Volume per atom, elastic constant C12, longitudinal speed of sound and density of crystals that contain magnesium

Here we report the volume per atom, elastic constant C12, longitudinal speed of sound and density for 12 crystals that contain magnesium, all calculated with PBEsol using the unnamed code.

```
crystal        structure  volume per atom (Å³)  C12 (GPa)  longitudinal speed of sound (km/s)  density (g/cm³)
MgCd4Te5             R3m                 34.00         31                                 3.3              5.4
MgZnHgTe3           P3m1                 31.87         32                                 3.2              5.8
Mg2Zn3TeSe4          R3m                 25.01         38                                 4.1              4.6
Mg2GaCuSe4         I-42m                 23.73         50                                 4.4              4.4
Mg2InAgS4          I-42m                 23.16         55                                 4.8              3.6
BaMgGa3            I-4m2                 23.00         34                                 4.1              5.4
YMgAg              P-62m                 22.61         53                                 3.8              5.4
Mg3P2              P-3m1                 19.23         55                                 6.7              2.3
MgAg2        cubic Laves                 18.83         72                                 4.2              7.1
MgTiZnSnO6            R3                 10.85        137                                 6.6              5.4
Mg2TiO4           spinel                 10.51        114                                 8.6              3.6
MgWN2           P6_3/mmc                  9.62        169                                 7.3             10.2
```

The longitudinal speed of sound ranges from 3.2 km/s for MgZnHgTe3 to 8.6 km/s for Mg2TiO4. The data show a tendency for the elastic constant C12 to follow the longitudinal speed of sound, so crystals with a higher longitudinal speed of sound mostly show a higher elastic constant C12. Mg2Zn3TeSe4 and YMgAg run against this tendency: Mg2Zn3TeSe4 has the higher longitudinal speed of sound (4.1 km/s against 3.8 km/s), yet its elastic constant C12 is lower (38 GPa against 53 GPa). The mean longitudinal speed of sound is 3.5 km/s among the 3 crystals that contain tellurium and 5.6 km/s among the others.